**Band gap on the k-point mesh, formation energy, maximum atomic spin moment and volume per atom of crystals of four elements**

Calculations with PBE+U in VASP give the band gap on the k-point mesh, formation energy, maximum atomic spin moment and volume per atom of the 8 crystals of four elements shown in the table. A gap below 0.1 eV counts as zero.

```
crystal      structure  gap on the k-point mesh (eV)  formation energy (eV/atom)  max. spin moment of an atom (μB)  volume per atom (Å³)
Sr2EuCu8Pb3       Pnnm                          0.00                       -0.07                               6.7                  21.4
SrCr2As2O8          P1                          1.65                       -2.15                               3.7                  15.6
CsVSi3O9         P-6c2                          1.59                       -2.90                               0.0                  14.3
Sr2MnCu2O5        Cmmm                          0.40                       -1.99                               4.4                  14.2
Ba4HfV3O12        Cmmm                          0.13                       -3.08                               1.5                  13.4
Mn3CoAg3O8         P-1                          0.00                       -1.37                               3.9                  13.2
ZnCrCd3O6           Cc                          0.77                       -1.52                               2.2                  13.0
Na2MnSiO5       P4/nmm                          1.09                       -2.34                               3.0                  12.0
```

The formation energy ranges from -3.08 eV/atom for Ba4HfV3O12 to -0.07 eV/atom for Sr2EuCu8Pb3. The maximum atomic spin moment and the formation energy tend to rise together: where the maximum atomic spin moment is larger, the formation energy is usually higher too. An exception: SrCr2As2O8 has a larger maximum atomic spin moment than ZnCrCd3O6 (3.7 μB and 2.2 μB), but the formation energy of SrCr2As2O8, -2.15 eV/atom, is lower than that of ZnCrCd3O6, -1.52 eV/atom. Averaged over the 3 crystals that contain strontium, the formation energy is -1.40 eV/atom, compared with -2.24 eV/atom for the remaining crystals.